### A table of transverse speed of sound, volume per atom and longitudinal speed of sound for crystals of space group I4/mmm

Here we have 8 crystals of space group I4/mmm. For each one the table gives the transverse speed of sound, volume per atom and longitudinal speed of sound. These are calculated values, from PET-OMat-S runs in UPET.

```
crystal      transverse speed of sound (km/s)  volume per atom (Å³)  longitudinal speed of sound (km/s)
Li4MgBi3                                 1.63                 23.06                                3.01
Ta8Pt                                    1.84                 17.87                                4.04
BaCu2S2                                  2.39                 19.37                                4.46
TiGa5Fe2                                 2.47                 14.40                                4.74
Ba2Ca3As2O2                              2.52                 25.36                                4.32
Co4NiSi10                                3.65                 12.85                                7.16
Hf2Nb2AlN5                               3.91                 10.91                                6.96
ZrBe12                                   6.64                  9.08                               10.05
```

Now compare longitudinal speed of sound and volume per atom. Crystals with a higher longitudinal speed of sound mostly have a smaller volume per atom. This is a tendency, not a strict rule. Here is a case that breaks the rule. BaCu2S2 has a longitudinal speed of sound of 4.46 km/s, Ta8Pt one of 4.04 km/s. So the longitudinal speed of sound is higher for BaCu2S2. Its volume per atom is 19.37 Å³, though, and that is larger than 17.87 Å³ for Ta8Pt.